Calculations with RPBE in SIESTA have now been completed for 10 crystals with the hcp structure, and the table presents the resulting density, mean nearest-neighbour distance and lattice parameter c.

| crystal | density (g/cm³) | mean nearest-neighbour distance (Å) | c (Å) |
|---|---|---|---|
| Mo | 9.7 | 2.7752 | 4.9134 |
| Pd | 11.2 | 2.8041 | 4.6407 |
| Al | 2.7 | 2.8449 | 4.7866 |
| Nb | 8.1 | 2.8945 | 5.2570 |
| Ti | 4.4 | 2.9127 | 4.7093 |
| Ta | 15.7 | 2.9273 | 5.1552 |
| Li | 0.6 | 3.0741 | 5.0189 |
| Mg | 1.7 | 3.1944 | 5.1800 |
| Ba | 3.9 | 4.3334 | 7.0644 |
| K | 1.0 | 4.5197 | 7.5848 |

At the upper end of the range, K reaches a mean nearest-neighbour distance of 4.5197 Å. At the lower end stands Mo, with 2.7752 Å. In general, the larger the mean nearest-neighbour distance, the larger the lattice parameter c, with some exceptions. The comparison of Li with Nb runs against this tendency. Although the mean nearest-neighbour distance of Li is larger, at 3.0741 Å compared with 2.8945 Å, its lattice parameter c of 5.0189 Å is smaller than the 5.2570 Å of Nb. Another exception concerns Ti and Mo. With a mean nearest-neighbour distance of 2.9127 Å, Ti exceeds Mo (2.7752 Å) in this respect, but its lattice parameter c (4.7093 Å) is smaller than that of Mo (4.9134 Å).